For 15 crystals that contain germanium, density and mean nearest-neighbour distance were calculated with r2SCAN in VASP 6.6.1 and are given in the table. The mean atomic mass came from the formula, not from the calculations.

```
crystal	density (g/cm³)	mean atomic mass (u)	mean nearest-neighbour distance (Å)
Mg2GeSnO4 (Cm)	4.893	38.0	2.031
ZnGeN2 (R-3m)	7.236	41.5	2.078
GeS (NiAs type)	4.307	52.3	2.729
GeSb2Se4 (R-3m)	6.170	90.3	2.770
YAuGe (P6_3mc)	9.491	119.5	2.735
Ag2HgGeTe3Se (Aem2)	6.411	118.8	2.610
Na2SrGeS4 (I-42m)	2.893	41.8	2.448
V2Mo2Si5Ge3 (Amm2)	6.604	54.3	2.582
GeSn2P4 (P2_1/m)	3.761	62.0	2.419
NbCo6Si2Ge4 (P-6m2)	8.270	61.0	2.387
CdAu2GeTe4 (Amm2)	7.117	136.2	2.699
TiMoGe2 (P-6m2)	7.541	72.3	2.631
ZnBeGeSnP4 (I-4)	4.054	48.7	2.285
SiGe (P-3m1)	3.917	50.4	2.396
HfTaSiGe (P2_1/m)	11.505	115.0	2.568
```

- At the top of the range in mean nearest-neighbour distance stood GeSb2Se4 with 2.770 Å, and at the bottom Mg2GeSnO4 with 2.031 Å.
- In most pairs of crystals, the one with the larger mean nearest-neighbour distance also had the higher mean atomic mass.
- The comparison of GeS with HfTaSiGe ran the other way. With 2.729 Å against 2.568 Å, GeS had the larger mean nearest-neighbour distance, yet its mean atomic mass of 52.3 u was lower than the 115.0 u of HfTaSiGe.
- Likewise, GeSb2Se4 had a larger mean nearest-neighbour distance than CdAu2GeTe4 (2.770 Å against 2.699 Å), while the mean atomic mass of GeSb2Se4 (90.3 u) was lower than that of CdAu2GeTe4 (136.2 u).